The table below lists the ionisation energy and band gap of 11 films with (110) faces, all of which were calculated with HSEsol in VASP 6.6.1. The structures used here were not relaxed in the present calculations but had previously been relaxed with PBEsol.

| crystal | crystal structure | film | ionisation energy (eV) | band gap (eV) |
|---|---|---|---|---|
| BaTe(110) | rock salt | 14.7 Å | 4.48 | 1.95 |
| PbS(110) | rock salt | 12.5 Å | 4.95 | 1.53 |
| AlSb(110) | zinc blende | 13.1 Å | 5.33 | 1.20 |
| AlN(110) | rock salt | 5.7 Å | 5.44 | 1.94 |
| Na2Ag5Br7(110) | – | 14 Å, Na at the surface | 5.45 | 2.50 |
| TlCuSe2(110) | I-42d | 6.2 Å | 5.57 | 0.89 |
| Hg2TeSe(110) | Pmc2_1 | 3.9 Å | 5.64 | 1.56 |
| GaAs(110) | zinc blende | 4.0 Å | 5.71 | 2.22 |
| NaI(110) | rock salt | 11.3 Å | 6.29 | 4.15 |
| NaCl(110) | rock salt | 21.8 Å | 7.26 | 5.69 |
| SiO2(110) | I-42d | 5.3 Å | 8.81 | 5.94 |

The ionisation energy of SiO2(110), 8.81 eV, is the highest in the set, whereas that of BaTe(110), 4.48 eV, is the lowest. As a rule, though not without exceptions, the crystals with a higher ionisation energy are also those with a larger band gap. Not all crystals follow the trend, as TlCuSe2(110) and BaTe(110) show. The ionisation energy is higher for TlCuSe2(110) (5.57 eV versus 4.48 eV), but the band gap of TlCuSe2(110), 0.89 eV, is smaller than that of BaTe(110), 1.95 eV.